The entries in the table are the defect formation energy and gap between filled and empty levels of 8 point defects in crystals that contain selenium, computed with rVV10 in VASP.

| crystal | crystal structure | defect | defect formation energy (eV) | gap between filled and empty levels (eV) |
|---|---|---|---|---|
| WMoSe2S2 | P3m1 | Se-on-Mo antisite, −1.5% biaxial strain in the (0001) plane, cell of 24 atoms | 5.9 | 0.085 |
| WMoSe4 | Pmma | Se vacancy (next to 1 Mo and 2 W), cell of 23 atoms | 2.9 | 0.450 |
| Ge3SnSe2S2 | Pm | Ge-on-S antisite (next to 1 Ge and 2 Sn), cell of 32 atoms | 2.7 | 0.129 |
| HfIn2Se3 | P2_1/m | Se vacancy (1-fold site), cell of 47 atoms | 2.4 | 0.000 |
| GeSe | Pnma | Ge interstitial, cell of 33 atoms | 2.4 | 0.000 |
| GeSb2Te2Se2 | R3m | Sb interstitial, cell of 29 atoms | 2.2 | 0.000 |
| Ge3SnSe3S | Pm | Sn-on-Se antisite (next to 3 Ge), cell of 32 atoms | 2.0 | 0.084 |
| GeSnSe2 | Pmc2_1 | Ge vacancy, cell of 31 atoms | 1.6 | 0.000 |

The 5 crystals that contain germanium have a mean gap between filled and empty levels of 0.043 eV, compared with 0.178 eV for the rest. Crystals with a higher defect formation energy tend to have a larger gap between filled and empty levels as well, although the trend is not without exceptions. An exception is found in the Se vacancy in HfIn2Se3 and the Sn-on-Se antisite in Ge3SnSe3S, where the crystal with the higher defect formation energy, the Se vacancy in HfIn2Se3 (2.4 eV against 2.0 eV), has the smaller gap between filled and empty levels, 0.000 eV against 0.084 eV.

The defects considered here are neutral, and their energies refer to atoms exchanged with the pure elements.